## Survey of effective hole mass, minimum optical phonon frequency and minimum direct gap across crystals of space group R-3 that contain oxygen

The table below gives the effective hole mass, minimum optical phonon frequency and minimum direct gap of 10 crystals of space group R-3 that contain oxygen, calculated with PBE in VASP 6.6.1.

```
crystal    hole mass (mₑ)  min. optical phonon at Γ (cm⁻¹)  minimum direct gap (eV)
CaSc2SnO6            2.65                              153                     3.99
KSbN2O8              2.50                               44                     2.28
ZnSiO3               2.24                              131                     3.82
ScAlO3               2.07                              224                     4.50
Ti2SnPbO6            2.05                               25                     2.09
Al2O3                1.97                              266                     5.68
TaAg2SbO6            1.95                               71                     1.70
AlGaO3               1.63                              170                     3.89
Li8TiO6              1.23                              195                     3.45
TaSn2BiO6            0.56                              -50                     1.97
```

At 266 cm⁻¹, the minimum optical phonon frequency of Al2O3 exceeds that of every other entry, and at -50 cm⁻¹, the minimum optical phonon frequency of TaSn2BiO6 is below all the rest. There is a general tendency for the minimum direct gap to be larger where the minimum optical phonon frequency is higher, although the pattern is not strict. An exception is TaAg2SbO6 compared with Ti2SnPbO6: although the minimum optical phonon frequency of TaAg2SbO6 is higher (71 cm⁻¹ against 25 cm⁻¹), its minimum direct gap is smaller (1.70 eV against 2.09 eV). The comparison of Li8TiO6 with CaSc2SnO6 gives a further counter-example. The minimum optical phonon frequency of Li8TiO6 is higher (195 cm⁻¹ versus 153 cm⁻¹), yet its minimum direct gap is smaller, at 3.45 eV as opposed to 3.99 eV.

Negative frequencies in the table denote imaginary modes. Where one appears, the structure is not stable in the form given.